# Calculated minimum direct gap and effective hole mass of crystals of space group P3m1

We look at the minimum direct gap and effective hole mass of 8 crystals of space group P3m1. The numbers are calculated, not measured. The method is SCAN, and the program is GPAW 26.7.0. The crystal structures were relaxed beforehand with r2SCAN. Unlike the other columns, the mean atomic mass is not computed. It is taken from the formula.

```
crystal     minimum direct gap (eV)  hole mass (mₑ)  mean atomic mass (u)
MgCdSe2                        1.71             0.5                    74
GaInN2                         0.60             0.2                    53
GaAlN2                         3.46             0.7                    31
ScGaN2                         2.65             2.6                    36
Al2Ga3InP6                     1.60             0.4                    47
AlGeP                          1.33             0.2                    44
ZnCdO2                         0.33             0.2                    52
GaBN2                          3.85             0.7                    27
```

A larger minimum direct gap usually means a larger effective hole mass in this table. The link is a tendency, not an exact one. One exception is GaBN2 against ScGaN2. GaBN2 has the larger minimum direct gap (3.85 eV against 2.65 eV). Yet its effective hole mass is smaller: 0.7 mₑ against 2.6 mₑ.